**Band gaps of crystals that contain carbon**

Calculations with GLLB-SC in GPAW gave band gaps for 8 crystals that contain carbon. The results are listed below. These calculations start from structures relaxed with another method, PBEsol. The mean atomic mass comes from the formula, not from the calculations.

| crystal | structure | mean atomic mass (u) | band gap (eV) |
|---|---|---|---|
| LiCNO | R3m | 12.2 | 8.030 |
| CO2 | Ima2 | 14.7 | 10.924 |
| NaCNO | R3m | 16.3 | 8.231 |
| KCNO | R3m | 20.3 | 8.817 |
| SnC2O6 | C222 | 26.5 | 4.817 |
| Ti2CO2 | I-4m2 | 27.9 | 1.967 |
| GeSiC2 | R3m | 31.2 | 2.520 |
| CdSiCS | P3m1 | 46.1 | 1.588 |

A larger band gap mostly goes with a lower mean atomic mass. KCNO does not follow this. Its band gap is larger than that of LiCNO, 8.817 eV against 8.030 eV. Yet its mean atomic mass is higher: 20.3 u against 12.2 u. The crystals that contain nitrogen number 3. Their band gap is 8.359 eV on average, against 4.363 eV for the others. CO2 has the largest band gap in the table, 10.924 eV. The smallest band gap belongs to CdSiCS, with 1.588 eV.